Computed change in volume per atom and distance to the site's neighbours for a set of point defects in crystals that contain indium

Using PBEsol calculations run in the unnamed code, the change in volume per atom and distance to the site's neighbours were determined for 10 point defects in crystals that contain indium. The results are shown below.

| crystal | crystal structure | defect | change in volume (%) | mean distance to neighbours (Å) |
|---|---|---|---|---|
| InSe | Pnnm | Cl-doped, cell of 32 atoms | −2.821 | 2.8517 |
| In5As4P | I-4 | 8.33% Te | 2.503 | 2.8823 |
| In2Pt | antifluorite | 6.25% Sn | 1.586 | 2.9630 |
| InP | zinc blende | Fe-doped, cell of 32 atoms | −2.262 | 2.2784 |
| InCu7O4 | C2/m | F-doped, cell of 36 atoms | −5.872 | 2.2390 |
| InAs | wurtzite | 5.56% Si | −0.959 | 2.4176 |
| In2SnBi2 | C2/m | Tl-doped, cell of 30 atoms | 0.339 | 3.1635 |
| ThInNi | P-62m | 11.1% Pt | 1.200 | 2.9742 |
| In5Sb2P3 | Imm2 | S-doped, cell of 30 atoms | 1.031 | 2.6549 |
| AlIn5As6 | Cm | P-doped, cell of 36 atoms | −0.613 | 2.5110 |

Sorting the crystals by change in volume per atom reveals a general tendency for the distance to the site's neighbours to be larger where the change in volume per atom is larger. Comparing In5As4P with 8.33% Te with Tl-doped In2SnBi2 shows a departure from the tendency: In5As4P with 8.33% Te has the larger change in volume per atom (2.503 % versus 0.339 %) but the smaller distance to the site's neighbours (2.8823 Å versus 3.1635 Å).

The same kind of departure appears for InAs with 5.56% Si and Cl-doped InSe. The change in volume per atom is larger for InAs with 5.56% Si than for Cl-doped InSe (−0.959 % and −2.821 %), and yet the distance to the site's neighbours of InAs with 5.56% Si is smaller (2.4176 Å, compared with 2.8517 Å). The distance to the site's neighbours ranges from 2.2390 Å for F-doped InCu7O4 to 3.1635 Å for Tl-doped In2SnBi2.